This section reports calculated elastic constant C33 and lattice parameter a for 8 crystals of space group P6/mmm that contain tin. All values were obtained with PBEsol as implemented in the unnamed code.

```
crystal	C33 (GPa)	a (Å)
IrSn	321.2	5.592
Ni3Sn2Sb	215.1	5.253
InNi3Sn2	246.9	5.251
Mn3Ge2Sn	251.8	5.223
CoSn	288.8	5.219
Ni3AuSn2	245.7	5.199
In2Ni3Sn	222.0	5.149
Ni3CuSn2	276.9	5.069
```

The highest elastic constant C33 in the table belongs to IrSn (321.2 GPa), the lowest to Ni3Sn2Sb (215.1 GPa). No clear relation between the elastic constant C33 and the lattice parameter a can be seen in this table. For the 5 crystals that contain nickel, the elastic constant C33 averages 241.3 GPa. The corresponding figure for the other crystals is 287.3 GPa.